Young's modulus and Debye temperature across crystals of space group Cm that contain phosphorus

This table holds calculated values of Young's modulus and Debye temperature for 17 crystals of space group Cm that contain phosphorus. The calculations used PET-MAD-S 1.6 and were run in UPET.

| crystal | Young's modulus (GPa) | elastic Debye temperature (K) |
|---|---|---|
| In6Sb3As2P | 59 | 215.6 |
| In6SbAs3P2 | 67 | 239.4 |
| AlIn5SbAs3P2 | 72 | 258.0 |
| Al3GaBi2SbP | 76 | 259.6 |
| Ga6Sb3As2P | 89 | 292.4 |
| Al6Sb3As2P | 84 | 330.8 |
| Al5Ga3As4P4 | 106 | 402.6 |
| Al5In2AsP6 | 102 | 409.8 |
| TaNbAsP | 249 | 420.9 |
| Ga5AsPN3 | 173 | 472.3 |
| MoAsP | 228 | 478.1 |
| TaNb5P6 | 247 | 485.3 |
| AlGa3P2N2 | 156 | 497.9 |
| Al7AsP6 | 117 | 512.7 |
| Al3Ga2InPN5 | 219 | 606.5 |
| GaBP2 | 208 | 627.9 |
| Al3GaPN3 | 225 | 699.0 |

- The table shows a tendency for the Debye temperature to rise along with the Young's modulus.
- An exception appears between TaNbAsP (Young's modulus 249 GPa, Debye temperature 420.9 K) and Al7AsP6 (Young's modulus 117 GPa, Debye temperature 512.7 K). The Young's modulus is higher for TaNbAsP, but its Debye temperature is lower.
- Another exception appears for TaNb5P6 and GaBP2. The Young's modulus of TaNb5P6 is higher (247 GPa against 208 GPa), while its Debye temperature of 485.3 K is lower than the 627.9 K of GaBP2.
- The mean Young's modulus is 74 GPa for the 6 crystals that contain antimony and 185 GPa for the remaining ones.